Crystals of four elements: band gap and density from calculation

Using LDA as implemented in CP2K, we computed the band gap and density of 11 crystals of four elements, and the table shows them side by side.

| crystal | structure | band gap (eV) | density (g/cm³) |
|---|---|---|---|
| ZrSnPb2O6 | R3m | 2.91 | 8.72 |
| ScAlCu2O4 | P2/m | 1.99 | 5.00 |
| Al5GaAs2P4 | Cm | 1.49 | 3.20 |
| AlInAsP | Pmn2_1 | 0.84 | 4.39 |
| Al4Sb2AsP | R3m | 0.56 | 3.85 |
| SnPbSeC | R3m | 0.34 | 6.94 |
| Co3Ni5Si3Ge | Pm | 0.00 | 8.37 |
| Hg5TeSeS3 | Imm2 | 0.00 | 7.99 |
| Ga3B2P4N | R3m | 0.00 | 4.19 |
| Cu3AsSe2S2 | Cmm2 | 0.00 | 5.30 |
| GaInCu2Se4 | I-42m | 0.00 | 5.83 |

The 4 crystals that contain selenium have a mean band gap of 0.09 eV, against 1.11 eV for the rest. No clear link between band gap and density emerges from these rows.